### Films that contain oxygen: calculated ionisation energy and minimum direct gap

Below are 6 films that contain oxygen. Their ionisation energy and minimum direct gap come from PBEsol calculations carried out in CP2K 2026.2. The structures used here had first been relaxed with LDA.

| crystal | crystal structure | film | ionisation energy (eV) | minimum direct gap (eV) |
|---|---|---|---|---|
| HfO2(010) | P2_1/c | 7.7 Å | 3.605 | 2.0 |
| InGaZnO4(11-20) | R3m | 8.2 Å | 6.036 | 1.6 |
| ZrO2(100) | P4_2/nmc | 7.1 Å | 5.855 | 3.5 |
| LiNbO3(11-20) | R3c | 7.6 Å | 7.304 | 2.7 |
| MgO(001) | rock salt | 6.2 Å | 5.190 | 3.8 |
| Cu3AgO2(110) | Cmce | 8.7 Å | 5.605 | 0.3 |

The ionisation energy and the minimum direct gap vary here without a clear connection. The highest ionisation energy belongs to LiNbO3(11-20), at 7.304 eV. The lowest belongs to HfO2(010), at 3.605 eV.